### Table: maximum gap near the Fermi level and maximum atomic spin moment of point defects in crystals that contain aluminium

Below are maximum gap near the Fermi level and maximum atomic spin moment of 16 point defects in crystals that contain aluminium. All values come from LDA calculations run in Quantum ESPRESSO. Before these runs, all structures were relaxed using PBEsol.

```
crystal	crystal structure	defect	max. gap near the Fermi level (eV)	max. spin moment of an atom (μB)
Li2AlGaO4	C2/m	Al vacancy, cell of 31 atoms	4.6	0.35
Al3InO6	R3	Pb-doped, cell of 40 atoms	1.9	0.14
AlBN2	P3m1	N vacancy (next to 1 B), −1% biaxial strain in the (0001) plane, cell of 35 atoms	2.7	0.15
Al3GaO6	R3	Ga vacancy, cell of 39 atoms	4.6	0.38
MgAl2O4	R3m	Hg-doped, cell of 28 atoms	2.6	0.22
Al2AsPO8	I-4	Hg-doped, cell of 24 atoms	2.9	0.17
Ba2TaAlO6	P4/mmm	Ta vacancy, cell of 39 atoms	2.7	0.47
La3Al3N2O6	Cm	Al vacancy (4-fold site), cell of 27 atoms	2.0	0.78
Sc3Al2N5	R-3m	Sc vacancy (site 1 of 2), cell of 39 atoms	0.7	0.15
Y2ScAlO6	P-6m2	H interstitial, cell of 31 atoms	1.8	0.44
ScAl2GaO6	R3	Ga vacancy, cell of 39 atoms	4.4	0.33
Li2AlFeO4	Pmn2_1	S-doped, cell of 32 atoms	0.7	3.55
Al2GaInO6	R3	Cd-doped, cell of 40 atoms	2.6	0.11
Al5GaN6	P31m	N vacancy (site 3 of 3), cell of 35 atoms	2.7	0.07
Al2O3	C2/m	Ge-doped, cell of 60 atoms	3.0	0.16
AlInO3	R32	Pb-doped, cell of 40 atoms	1.2	0.13
```

Knowing the maximum atomic spin moment of a crystal here says little about its maximum gap near the Fermi level. The maximum atomic spin moment ranges from 0.07 μB for the N vacancy in Al5GaN6 to 3.55 μB for S-doped Li2AlFeO4.